Computed effective electron mass, effective hole mass and formation energy of crystals that contain potassium

The effective electron mass, effective hole mass and formation energy given here for 8 crystals that contain potassium came from LDA calculations run in SIESTA 5.4.2.

| crystal | structure | electron mass (mₑ) | hole mass (mₑ) | formation energy (eV/atom) |
|---|---|---|---|---|
| KTl2Bi3S6 | C2/m | 0.19 | 0.32 | -0.71 |
| K2Zn3TeN2 | P6/mmm | 0.20 | 0.56 | -0.32 |
| KNaLi2Te2 | Pccm | 0.23 | 0.51 | -1.10 |
| KNaLi2Te2 | Pmma | 0.24 | 0.50 | -1.09 |
| Cs5KCl6 | C2/m | 0.40 | 1.11 | -2.32 |
| K2SnO3 | Pnma | 0.41 | 3.29 | -1.92 |
| K8SiSn3O12 | Pm | 0.45 | 3.42 | -2.07 |
| KMgHBr2 | Pmmm | 0.79 | 1.37 | -1.49 |

In most pairs of crystals, the one with the larger effective electron mass had the lower formation energy. An example that did not follow was KMgHBr2 against Cs5KCl6. The effective electron mass was 0.79 mₑ for KMgHBr2 and 0.40 mₑ for Cs5KCl6, yet the formation energy of KMgHBr2 (-1.49 eV/atom) was higher than that of Cs5KCl6 (-2.32 eV/atom).